Listed here are 8 crystals of space group P-3m1 with their density of states near the Fermi level and mean nearest-neighbour distance, all calculated at the PW91 level using Quantum ESPRESSO 7.5.

\begin{tabular}{lrr}
\hline
crystal & DOS within 0.2 eV of the Fermi level (states/eV per atom) & mean nearest-neighbour distance (Å) \\
\hline
SrAl2Ge2 & 0.11 & 2.700 \\
SrAl2Si2 & 0.13 & 2.663 \\
Zr2HfCN2 & 0.29 & 2.277 \\
HfTi2CN2 & 0.34 & 2.178 \\
HfNb2CN2 & 0.39 & 2.217 \\
HfNb2N3 & 0.44 & 2.227 \\
TiNb2N3 & 0.45 & 2.170 \\
ZrNb2N3 & 0.45 & 2.230 \\
\hline
\end{tabular}

The mean nearest-neighbour distance ranges from 2.170 Å for TiNb2N3 to 2.700 Å for SrAl2Ge2. On the whole, the mean nearest-neighbour distance is smaller where the density of states near the Fermi level is higher. Not every pair fits. ZrNb2N3 has a density of states near the Fermi level of 0.45 states/eV per atom and HfTi2CN2 one of 0.34 states/eV per atom, yet the mean nearest-neighbour distance of ZrNb2N3 (2.230 Å) is larger than that of HfTi2CN2 (2.178 Å). The mean nearest-neighbour distance along TiNb2N3 2.170 Å, ZrNb2N3 2.230 Å, HfNb2N3 2.227 Å, in which only one element changes down its group, follows no single direction.